The table lists the maximum zone-centre phonon frequency without LO shift and mean nearest-neighbour distance of 11 crystals that contain sulfur, calculated at the WC level with GPAW 26.7.0. The mean atomic mass is not a computed quantity but follows directly from the chemical formula.

```
crystal     structure  mean atomic mass (u)  max. phonon at Γ, no LO shift (cm⁻¹)  mean nearest-neighbour distance (Å)
LiAlS2           P3m1                  24.5                                   564                               2.2329
ZnBeS2           P3m1                  34.6                                   564                               2.1593
K2S      antifluorite                  36.8                                   164                               3.1778
ZrSiS          P4/nmm                  50.5                                   362                               2.5920
Sr4SeS3         Pm-3m                  65.7                                   201                               3.0191
CdS         rock salt                  72.2                                   145                               2.6978
CdS          wurtzite                  72.2                                   297                               2.5198
LaS         rock salt                  85.5                                   267                               2.9071
PtS          P4_2/mmc                 113.6                                   472                               2.3115
PbS         rock salt                 119.6                                    72                               2.9482
Pb4SeS3         Pm-3m                 125.5                                   113                               2.9773
```

A higher maximum zone-centre phonon frequency without LO shift is, for the most part, accompanied by a smaller mean nearest-neighbour distance. One departure from the trend concerns K2S and PbS: the maximum zone-centre phonon frequency without LO shift of K2S is higher (164 cm⁻¹ versus 72 cm⁻¹), yet its mean nearest-neighbour distance (3.1778 Å) is larger than that of PbS (2.9482 Å).